Lattice parameter a and lattice parameter b of crystals of space group Pmm2 that contain platinum

The values in the following table are lattice parameter a and lattice parameter b for 8 crystals of space group Pmm2 that contain platinum, all computed with LDA in the unnamed plane-wave code.

| crystal | a (Å) | b (Å) |
|---|---|---|
| MnFe2Ni5Pt4 | 3.6207 | 3.6400 |
| Fe2CoNi5Pt4 | 3.6192 | 3.6211 |
| Ti2TaPt3Rh6 | 3.7963 | 3.8197 |
| Fe2Ni5PdPt4 | 3.5875 | 3.6990 |
| NiCu7Ag2Pt2 | 3.6468 | 3.6856 |
| Ti2TaCo6Pt3 | 3.6384 | 3.6863 |
| Ti2TaNi6Pt3 | 3.7146 | 3.7245 |
| Ti2TaCu6Pt3 | 3.8211 | 3.9110 |

There is a tendency for lattice parameter a and lattice parameter b to go up together, with some exceptions. Compare MnFe2Ni5Pt4 and Fe2Ni5PdPt4: lattice parameter a 3.6207 Å and 3.5875 Å, lattice parameter b 3.6400 Å and 3.6990 Å. Here the crystal with the larger lattice parameter a has the smaller lattice parameter b, against the trend.